Using optB88-vdW in SIESTA, the work function and density of states near the Fermi level were calculated for 12 films with (001) faces, and these values make up the table below. These calculations start from crystal structures which had been relaxed with PBEsol beforehand.

| crystal | crystal structure | film | work function (eV) | DOS within 0.2 eV of the Fermi level (states/eV per atom) |
|---|---|---|---|---|
| SiP2(001) | Pa-3 | 8.5 Å | 5.13 | 0.073 |
| FeNi2(001) | P2/m | 18.1 Å | 4.90 | 0.972 |
| FeCo2(001) | – | 8 Å, Fe at the surface | 4.87 | 1.044 |
| FeB(001) | Pnma | 7.9 Å | 4.84 | 0.643 |
| Fe2CoPd(001) | Cmcm | 8.1 Å | 4.64 | 0.880 |
| Hf3BCN(001) | – | 14 Å, B at the surface | 4.61 | 0.318 |
| Hf3PCN(001) | – | 14 Å, P at the surface | 4.59 | 0.497 |
| FeTe2(001) | Pnnm | 3.8 Å | 4.56 | 1.092 |
| Ta2NbGe6(001) | C222 | 20.3 Å | 4.37 | 0.566 |
| Hf3SiCN(001) | – | 14 Å, Si at the surface | 4.27 | 0.545 |
| Ge3Sn4(001) | C2/m | 12.3 Å | 4.21 | 0.422 |
| CaZnAg(001) | C2/m | 21.1 Å | 2.31 | 0.537 |

The work function does not follow the density of states near the Fermi level in any obvious pattern across this set of crystals.